## The maximum shift of a host atom and outward shift of the neighbours of silicon vacancies

Calculations with PBEsol in GPAW supplied the maximum shift of a host atom and outward shift of the neighbours of the 10 silicon vacancies shown in the table.

| crystal | crystal structure | defect | max. shift of a host atom (Å) | mean outward shift of neighbours (Å) |
|---|---|---|---|---|
| SiGe4 | C2/m | Si vacancy, cell of 29 atoms | 0.6 | -0.357 |
| Si5Ge2 | Cm | Si vacancy (site 1 of 10), cell of 27 atoms | 1.9 | -0.555 |
| BaSrSi4 | I-4m2 | Si vacancy (site 1 of 2), cell of 29 atoms | 0.2 | 0.140 |
| TiSi3C4 | Pmm2 | Si vacancy (site 2 of 2), cell of 31 atoms | 0.7 | -0.108 |
| Si5Ge6Sn | Pmm2 | Si vacancy (site 1 of 3), cell of 23 atoms | 0.8 | -0.346 |
| Si3C | P3m1 | Si vacancy (next to 1 C), cell of 35 atoms | 0.5 | 0.112 |
| RuSi | CsCl type | Si vacancy, cell of 31 atoms | 0.1 | 0.051 |
| Si3Ge | P3m1 | Si vacancy (site 9 of 9), cell of 35 atoms | 2.0 | -0.574 |
| CoSi2 | fluorite | Si vacancy, cell of 23 atoms | 0.0 | -0.017 |
| WMoSi4 | P4/mmm | Si vacancy (next to 1 Mo, 5 Si and 4 W), cell of 23 atoms | 0.1 | -0.026 |

The Si vacancy in Si3Ge shows the largest maximum shift of a host atom in the table (2.0 Å), while the Si vacancy in CoSi2 shows the smallest maximum shift of a host atom (0.0 Å). On the whole, the maximum shift of a host atom falls as the outward shift of the neighbours rises, though the trend admits exceptions.

The Si vacancy in BaSrSi4 has a larger outward shift of the neighbours than the Si vacancy in CoSi2 (0.140 Å against -0.017 Å), yet its maximum shift of a host atom is larger, at 0.2 Å against 0.0 Å. The Si vacancy in Si3C is a further exception when compared with the Si vacancy in WMoSi4. Its outward shift of the neighbours is larger, 0.112 Å versus -0.026 Å, but its maximum shift of a host atom is larger, 0.5 Å versus 0.1 Å. The 4 crystals that contain germanium have a mean maximum shift of a host atom of 1.3 Å. For the others, the mean is 0.3 Å.